The band gap, effective hole mass and effective electron mass reported here for 11 crystals that contain sulfur are calculated values. They were obtained with FLEUR MaX-R8.1, using LDA (VWN). The geometries were not relaxed in these calculations but had been optimized earlier with rev-vdW-DF2. The mean atomic mass is given for reference and is derived from the chemical formula alone.

| crystal | band gap (eV) | hole mass (mₑ) | electron mass (mₑ) | mean atomic mass (u) |
|---|---|---|---|---|
| MoS2 (P6_3/mmc) | 0.80 | 0.77 | 0.60 | 53 |
| WS2 (P6_3/mmc) | 0.92 | 0.68 | 0.52 | 83 |
| HfPtSe2S2 (Pm) | 0.45 | 0.78 | 0.52 | 99 |
| ZrSnS4 (P-3m1) | 0.69 | 0.72 | 0.47 | 56 |
| Ge3PbTe3S (Pm) | 0.34 | 0.85 | 0.46 | 105 |
| HfSnS4 (P-3m1) | 0.78 | 0.77 | 0.43 | 71 |
| MgSnS2 (P4mm) | 0.59 | 0.71 | 0.35 | 52 |
| Sr2Pb2SO3 (Fmm2) | 0.58 | 0.29 | 0.32 | 84 |
| Ge4SeS3 (Pm) | 0.90 | 0.46 | 0.26 | 58 |
| Ge2SeS (P2_1/c) | 0.80 | 0.59 | 0.25 | 64 |
| Sn4SeS3 (Pm) | 0.62 | 0.34 | 0.20 | 81 |

The effective hole masses and effective electron masses in the table are broadly correlated: crystals with a larger effective hole mass mostly show a larger effective electron mass. An exception to this trend is HfSnS4: its effective hole mass is larger than that of WS2 (0.77 mₑ vs 0.68 mₑ), yet its effective electron mass is smaller (0.43 mₑ vs 0.52 mₑ). The effective hole mass is largest for Ge3PbTe3S (0.85 mₑ) and smallest for Sr2Pb2SO3 (0.29 mₑ).

Band gaps from LDA (VWN) tend to be smaller than measured band gaps.